### Calculated density, band gap and effective electron mass of crystals that contain silicon

We calculated the density, band gap and effective electron mass of 8 crystals that contain silicon with LDA, using CP2K, and collected the results in this table. Volumes from LDA tend to be a little smaller than measured ones, which makes the densities slightly too high.

| crystal | density (g/cm³) | band gap (eV) | electron mass (mₑ) |
|---|---|---|---|
| SiCO4 (F-43m) | 2.19 | 6.7 | 0.751 |
| TiSi2SnO8 (P-4m2) | 2.33 | 3.9 | 1.008 |
| Si3N4 (I-43d) | 3.54 | 4.0 | 0.617 |
| SiSeS (P3m1) | 4.06 | 0.5 | 0.303 |
| SiGe (P2_1/m) | 4.06 | 0.4 | 0.250 |
| Mg3ZnSi2Ge2N8 (P1) | 4.33 | 3.4 | 0.311 |
| Si5Ge2SnC4 (R3) | 4.51 | 0.6 | 0.319 |
| Si2GeSn3N8 (Pm) | 5.43 | 1.8 | 0.290 |

In most cases, the crystals with a larger effective electron mass also show a larger band gap. Not every pair fits. The effective electron mass of TiSi2SnO8 is larger than that of SiCO4 (1.008 mₑ against 0.751 mₑ), and still the band gap of TiSi2SnO8 is smaller (3.9 eV against 6.7 eV).

The mean effective electron mass is 0.292 mₑ across the 4 crystals that contain germanium, compared with 0.670 mₑ across the others. At 1.008 mₑ, the effective electron mass of TiSi2SnO8 is the largest effective electron mass here. The smallest effective electron mass is that of SiGe, at 0.250 mₑ.